The table below lists the surface energy and mean nearest-neighbour distance of 14 films that contain titanium, and every value in it was calculated with SevenNet-l3i5 in SevenNet 0.13.0.

| crystal | crystal structure | film | surface energy (J/m²) | mean nearest-neighbour distance (Å) |
|---|---|---|---|---|
| ZrTi2(11-20) | P-6m2 | 11.7 Å | 1.23 | 2.78 |
| TiAl4W(010) | Amm2 | 5.7 Å | 1.96 | 2.69 |
| HfTiSi2Ge2(100) | C2 | 8.8 Å | 1.33 | 2.62 |
| TiNbSi3Ge(100) | C2 | 8.4 Å | 1.70 | 2.59 |
| KTiS2(11-20) | R-3m | 7.3 Å | 0.26 | 2.58 |
| TiAlCu2(110) | Heusler | 4.2 Å | 1.46 | 2.52 |
| TiCo3(111) | Cu3Au type | 6.1 Å | 1.77 | 2.50 |
| TiNi3(0001) | P6_3/mmc | 10.3 Å | 1.77 | 2.49 |
| TiNbC2(110) | P4/mmm | 6.6 Å | 1.92 | 2.16 |
| Ti2O(10-10) | CdI2 type | 15.5 Å | 1.50 | 2.10 |
| Ti2N(100) | rutile | 12.4 Å | 1.87 | 2.06 |
| ZrTiO4(100) | C2/m | 10.4 Å | 0.72 | 1.96 |
| Ti2O3(0001) | R-3c | 7.0 Å | 1.25 | 1.94 |
| TiSiO4(100) | Cmmm | 12.5 Å | 0.61 | 1.79 |

Reading down the column, we find that the surface energy is highest for TiAl4W(010), at 1.96 J/m², and lowest for KTiS2(11-20), at 0.26 J/m². It is worth checking whether the surface energy and the mean nearest-neighbour distance are related, but in this table there is no clear connection between them. The mean surface energy is 1.02 J/m² for the 4 crystals that contain oxygen and 1.53 J/m² for the crystals that remain.